## Films with (11-20) faces and their calculated surface energy and mean nearest-neighbour distance

Calculations with PET-OMAD-S in UPET provide the surface energy and mean nearest-neighbour distance of the 7 films with (11-20) faces compiled below.

```
crystal          crystal structure    film  surface energy (J/m²)  mean nearest-neighbour distance (Å)
WP(11-20)                  WC type   9.6 Å                    2.5                                2.419
Al2SbAs(11-20)                P3m1   6.3 Å                    0.6                                2.490
MgCdS2(11-20)                 P3m1   6.1 Å                    0.5                                2.417
BaSi2(11-20)                P6/mmm  10.2 Å                    0.4                                2.723
Zn3HgS4(11-20)                P3m1   7.7 Å                    0.3                                2.294
In4As3N(11-20)                 R3m  10.2 Å                    0.3                                2.437
ZnHgTeSe(11-20)                R3m   6.6 Å                    0.2                                2.530
```

Among the entries, the highest surface energy belongs to WP(11-20), at 2.5 J/m², and the lowest to ZnHgTeSe(11-20), at 0.2 J/m². Sorting the crystals by mean nearest-neighbour distance does not produce any clear ordering in surface energy. Although the mean nearest-neighbour distance of WP(11-20) (2.419 Å) is close to that of MgCdS2(11-20) (2.417 Å), the surface energy is 2.5 J/m² for WP(11-20) and 0.5 J/m² for MgCdS2(11-20).